# Tellurium-doped crystals compared by density of states near the Fermi level, change in volume per atom and distance to the site's neighbours

Below are 8 tellurium-doped crystals. The density of states near the Fermi level, change in volume per atom and distance to the site's neighbours shown for them are PBE+D3(BJ) results from the unnamed code.

```
crystal    crystal structure                      defect  DOS within 0.4 eV of the Fermi level (states/eV per atom)  change in volume (%)  mean distance to neighbours (Å)
VMoS4                  P-6m2  Te-doped, cell of 24 atoms                                                      0.340                 2.724                            2.699
Ti2Se3S                 P3m1  Te-doped, cell of 24 atoms                                                      0.322                 1.637                            2.745
VWSeS3                  P3m1  Te-doped, cell of 24 atoms                                                      0.303                 1.715                            2.674
PtSe2              CdI2 type  Te-doped, cell of 27 atoms                                                      0.273                 1.511                            2.634
Au2IBr                  Amm2  Te-doped, cell of 32 atoms                                                      0.256                -0.753                            2.635
Sb4As3Br3               C2/m  Te-doped, cell of 30 atoms                                                      0.251                -0.547                            3.152
Pt2Se3S                 P3m1  Te-doped, cell of 24 atoms                                                      0.251                 1.623                            2.632
Ge5Se3S7                P3m1  Te-doped, cell of 60 atoms                                                      0.168                 0.608                            2.783
```

In the table, Te-doped VMoS4 has the highest density of states near the Fermi level. That value is 0.340 states/eV per atom. At the other end sits Te-doped Ge5Se3S7, with 0.168 states/eV per atom. Put the density of states near the Fermi level next to the change in volume per atom. Where the density of states near the Fermi level is higher, the change in volume per atom is mostly larger as well.

Compare Te-doped Au2IBr with Te-doped Ge5Se3S7. The density of states near the Fermi level is 0.256 states/eV per atom for Te-doped Au2IBr and 0.168 states/eV per atom for Te-doped Ge5Se3S7. The change in volume per atom is -0.753 % for Te-doped Au2IBr and 0.608 % for Te-doped Ge5Se3S7. So here the trend breaks, since the change in volume per atom of Te-doped Au2IBr is smaller. Te-doped Au2IBr and Te-doped Pt2Se3S almost match in density of states near the Fermi level: 0.256 states/eV per atom against 0.251 states/eV per atom. In change in volume per atom they differ clearly: -0.753 % against 1.623 %.